### Calculated mean nearest-neighbour distance and formation energy of crystals that contain germanium

Below you will find 11 crystals that contain germanium, together with their mean nearest-neighbour distance and formation energy. These numbers were calculated using VASP and rev-vdW-DF2.

| crystal | mean nearest-neighbour distance (Å) | formation energy (eV/atom) |
|---|---|---|
| SiGe7 (Amm2) | 2.461 | 0.02 |
| ScInGe2Te5 (P3m1) | 2.914 | -0.43 |
| Zn7GeO8 (Cm) | 2.006 | -1.40 |
| YbGePBr (R3m) | 2.698 | -1.16 |
| GeSb2S4 (I-4m2) | 2.708 | -0.28 |
| InGe2SbTe5 (P3m1) | 2.968 | -0.15 |
| Si3GeSn2C4 (P3m1) | 2.042 | 0.16 |
| GaGeBiS4 (R3m) | 2.563 | -0.45 |
| GeSnC (P-3m1) | 2.086 | 0.60 |
| GeSnTeS (Pmc2_1) | 2.652 | -0.26 |
| WGeTe2S2 (P3m1) | 2.660 | -0.18 |

Sorting the table by formation energy does not put the mean nearest-neighbour distance into any recognisable order. Of the crystals in the table, GeSnC has the highest formation energy, at 0.60 eV/atom, and Zn7GeO8 has the lowest, at -1.40 eV/atom.